The table lists the mean nearest-neighbour distance, maximum zone-centre phonon frequency without LO shift and elastic constant C12 of 12 crystals of two elements, calculated with SevenNet-0 in SevenNet 0.13.0.

| crystal | structure | mean nearest-neighbour distance (Å) | max. phonon at Γ, no LO shift (cm⁻¹) | C12 (GPa) |
|---|---|---|---|---|
| V2C | Fd-3m | 2.022 | 607 | 174 |
| SiGe | P3m1 | 2.407 | 368 | 50 |
| Mn5Al2 | R-3m | 2.424 | 341 | 82 |
| Ni2Ru3 | P4/mmm | 2.597 | 249 | 219 |
| AlCo | CsCl type | 2.473 | 247 | 164 |
| AlRh | CsCl type | 2.602 | 235 | 181 |
| NiPd | WC type | 2.623 | 231 | 137 |
| Fe3Pd | Cu3Au type | 2.639 | 223 | 168 |
| Nb2Mo3 | I4/mmm | 2.763 | 206 | 212 |
| Zr3Mo2 | R-3m | 2.788 | 177 | 132 |
| Nb2W3 | I4/mmm | 2.781 | 168 | 235 |
| ThSn3 | Cu3Au type | 3.366 | 75 | 58 |

Comparing the maximum zone-centre phonon frequency without LO shift with the elastic constant C12 across the table reveals no clear pattern. The elastic constant C12 ranges from 50 GPa for SiGe to 235 GPa for Nb2W3.